Point defects in crystals that contain oxygen: distance to the site's neighbours and gap between filled and empty levels

For this comparison I took 19 point defects in crystals that contain oxygen and calculated their distance to the site's neighbours and gap between filled and empty levels with r2SCAN, using the unnamed code.

```
crystal	crystal structure	defect	mean distance to neighbours (Å)	gap between filled and empty levels (eV)
Ta2O5	Cmmm	10% H	1.918	0.00
SiSn6O8	F-43m	8.33% Bi	2.170	0.00
Ni2SiO4	spinel	P-doped, cell of 56 atoms	1.556	0.00
Zn3GaInO6	R3m	Sn-doped, cell of 44 atoms	2.113	0.00
WMoO6	P4/mmm	Nb-doped, cell of 32 atoms	1.958	0.00
AlGaO3	R3c	Ge-doped, cell of 40 atoms	2.040	0.00
Sr2ZnCu2S2O2	I4/mmm	25% Cl	2.904	0.00
MgZn4O5	R3m	In-doped, cell of 30 atoms	2.101	0.00
WO3	P4/nmm	25% Ti	1.911	0.00
Ca3SiO5	R3m	Cl-doped, cell of 27 atoms	2.578	0.00
ZrO2	P2_1/c	Bi-doped, cell of 48 atoms	2.268	0.36
ZnMoO4	P2/c	Cu-doped, cell of 24 atoms	2.080	0.59
Tl2O	–	11.1% N, sheet	2.544	0.68
VS2O8	R3	N-doped, cell of 33 atoms	1.619	0.68
TaInO4	P2/c	Re-doped, cell of 24 atoms	1.974	0.69
SiO2	I-42d	6.25% Fe	1.771	1.08
PbTiO3	P4mm	8.33% V	1.903	1.23
Sr2SnO4	Cmce	S-doped, cell of 28 atoms	2.453	2.73
MgO	rock salt	Pb-doped, cell of 54 atoms	2.341	3.40
```

Here the distance to the site's neighbours and the gap between filled and empty levels appear to go their own ways.